Below are calculated values of band gap, ionisation energy and electron affinity for 8 films that contain sulfur. The calculations used HISS in the unnamed plane-wave code. The geometries used here come from an earlier relaxation with PBEsol.

```
crystal                               film  band gap (eV)  ionisation energy (eV)  electron affinity (eV)
Ra4Ba6Sr5S15(100)  11 Å, Ra at the surface          2.965                    4.39                    1.42
Ba2SrS3(100)       11 Å, Ba at the surface          3.008                    4.58                    1.57
Ba6Sr5Ca4S15(100)  11 Å, Ca at the surface          2.952                    5.16                    2.21
Sr2SO3(100)         10 Å, S at the surface          3.927                    6.39                    2.46
Mg5Zn5Te6S4(110)    11 Å, S at the surface          2.778                    6.20                    3.42
Ba6Sr5Pb4S15(100)  11 Å, Pb at the surface          1.810                    5.32                    3.51
La5Bi5S2O18(001)    10 Å, S at the surface          1.710                    7.03                    5.32
Ba2CuP2S2O6(001)    13 Å, S at the surface          2.046                    7.59                    5.55
```

Where the band gap is larger, the electron affinity is mostly smaller. Compare Sr2SO3(100) with Ra4Ba6Sr5S15(100). The band gap of Sr2SO3(100) is larger, at 3.927 eV versus 2.965 eV. Its electron affinity, at 2.46 eV versus 1.42 eV, is larger all the same. The mean band gap is 2.932 eV for the 5 crystals that contain strontium. It is 2.178 eV for the remaining ones. The band gap ranges from 1.710 eV for La5Bi5S2O18(001) to 3.927 eV for Sr2SO3(100).